## Table of density, effective electron mass, formation energy and lattice parameter a for a set of crystals of space group P4_2/mnm that contain oxygen

The table below lists the density, effective electron mass, formation energy and lattice parameter a of 8 crystals of space group P4_2/mnm that contain oxygen, as calculated with PBEsol in Quantum ESPRESSO 7.5.

```
crystal	density (g/cm³)	electron mass (mₑ)	formation energy (eV/atom)	a (Å)
HfO2	9.40	0.7	-3.593	4.818
Ta2ZnO6	8.43	0.9	-2.596	4.743
Ta2MnO6	8.15	1.4	-2.599	4.757
MgTa2O6	7.86	1.7	-2.952	4.715
SnO2	6.81	0.2	-1.751	4.775
GeO2	6.16	0.2	-1.763	4.422
MgSb2O6	5.90	0.3	-1.780	4.684
BeO	2.90	0.6	-2.816	4.611
```

The table shows a tendency for density and lattice parameter a to increase together, though not without exceptions. This does not hold for Ta2ZnO6 and SnO2. The density is 8.43 g/cm³ for Ta2ZnO6 and 6.81 g/cm³ for SnO2, while the lattice parameter a is 4.743 Å and 4.775 Å, so the lattice parameter a of Ta2ZnO6 is smaller.